Sheets that contain mercury compared by mean nearest-neighbour distance, energy above the bulk and layer spacing

For 6 sheets that contain mercury, the mean nearest-neighbour distance, energy above the bulk and layer spacing given here were computed with MACE-MPA-0+D3(BJ), using MACE.

| crystal | form | mean nearest-neighbour distance (Å) | energy above the bulk (J/m²) | layer spacing (Å) |
|---|---|---|---|---|
| Hg2GeO4 | 2 layers | 1.857 | 0.70 | 3.039 |
| Hg4TeSO8 | 2 layers | 1.821 | 0.70 | 4.824 |
| Cd3HgBr3Cl5 | 2 layers | 2.707 | 0.19 | 6.075 |
| Hg2SiO4 | 2 layers | 1.761 | 0.70 | 2.945 |
| HgI2 | 3 layers | 2.847 | 0.20 | 6.141 |
| Hg6Si2O7 | 2 layers | 1.851 | 1.17 | 3.698 |

Crystals with a larger layer spacing tend to have a larger mean nearest-neighbour distance as well, though the trend is not strict. Among the crystals that break the pattern are Hg4TeSO8 and Hg2GeO4, where a larger layer spacing for Hg4TeSO8 (4.824 Å against 3.039 Å) goes with a smaller mean nearest-neighbour distance (1.821 Å against 1.857 Å). Of the crystals in the table, HgI2 has the largest layer spacing, at 6.141 Å, and Hg2SiO4 has the smallest, at 2.945 Å.